The volume per atom, density and bulk modulus listed here for 14 crystals that contain cadmium are calculated values (PBE, VASP). The mean atomic mass is taken from the formula, not computed.

| crystal | structure | volume per atom (Å³) | density (g/cm³) | bulk modulus (GPa) | mean atomic mass (u) |
|---|---|---|---|---|---|
| LiCd2Ru | Heusler | 17.14 | 8.1 | 86.5 | 83.21 |
| Sc3CdC | Pm-3m | 19.08 | 4.5 | 92.4 | 51.86 |
| ZnCd | WC type | 19.29 | 7.7 | 47.9 | 88.89 |
| CaCd2P2 | P-3m1 | 22.79 | 4.8 | 57.1 | 65.37 |
| Mg2ZnCdS4 | I-42m | 22.98 | 3.2 | 58.3 | 44.33 |
| MnCdTe2 | P4/mmm | 26.82 | 6.5 | 49.1 | 105.64 |
| In2CdSe4 | spinel | 27.70 | 5.6 | 51.2 | 93.99 |
| MgCdSe2 | R3m | 28.35 | 4.3 | 45.1 | 73.66 |
| MgCd2Se3 | P6_3mc | 28.85 | 4.7 | 45.0 | 81.01 |
| BeCd2Te2Se | P3m1 | 29.38 | 5.4 | 42.9 | 94.67 |
| Cd2HgSe3 | Imm2 | 30.17 | 6.1 | 44.0 | 110.39 |
| CdHg2Se3 | P3m1 | 30.51 | 6.8 | 43.4 | 125.08 |
| Zn2Cd2Te3Se | Pmm2 | 31.14 | 5.4 | 41.4 | 102.17 |
| ZnCd3Te2Se2 | Cmm2 | 31.22 | 5.4 | 41.9 | 101.97 |

The volume per atom ranges from 17.14 Å³ for LiCd2Ru to 31.22 Å³ for ZnCd3Te2Se2. A higher bulk modulus generally goes with a smaller volume per atom here, though not in every case. An exception: Mg2ZnCdS4 has a higher bulk modulus than ZnCd (58.3 GPa against 47.9 GPa), yet its volume per atom is larger (22.98 Å³ against 19.29 Å³). The 8 crystals that contain selenium have a mean volume per atom of 29.66 Å³, the others one of 21.35 Å³.